# Point defects in crystals that contain silver: distance to the site's neighbours and change in volume per atom

This table contains 12 point defects in crystals that contain silver together with their distance to the site's neighbours and change in volume per atom, each calculated with HSE06 as implemented in the unnamed plane-wave code.

| crystal | crystal structure | defect | mean distance to neighbours (Å) | change in volume (%) |
|---|---|---|---|---|
| Ag2GeS3 | Cmc2_1 | Sn-doped, cell of 36 atoms | 2.41 | 1.577 |
| Ag3SO4F | P-43m | Na-doped, cell of 36 atoms | 2.44 | -0.723 |
| Ag3AsS4 | Pmn2_1 | 12.5% Bi | 2.46 | 1.222 |
| BaAgSeF | P4/nmm | Sr-doped, cell of 32 atoms | 2.48 | -1.174 |
| ZnCuAgSnSe4 | I-4 | Hf-doped, cell of 32 atoms | 2.53 | -0.106 |
| InAg2BSe4 | I-4 | Tl-doped, cell of 32 atoms | 2.67 | 0.534 |
| In2CuAgTe2Se2 | C2 | Sb-doped, cell of 32 atoms | 2.71 | -0.291 |
| ZnAg2SnS4 | I-42m | Te-doped, cell of 32 atoms | 2.72 | 2.076 |
| CuAgHgSnTe4 | I-4 | Mg-doped, cell of 40 atoms | 2.78 | 2.386 |
| Ag2SiTe3 | Cmc2_1 | Hg-doped, cell of 36 atoms | 2.88 | 0.845 |
| Ag | fcc | Ge-doped, cell of 27 atoms | 2.92 | 0.005 |
| AgAu3 | I4/mmm | In-doped, cell of 32 atoms | 2.94 | 0.641 |

The change in volume per atom and the distance to the site's neighbours show no systematic relation here. In-doped AgAu3 has the largest distance to the site's neighbours of all entries, 2.94 Å, while Sn-doped Ag2GeS3 has the smallest distance to the site's neighbours, 2.41 Å.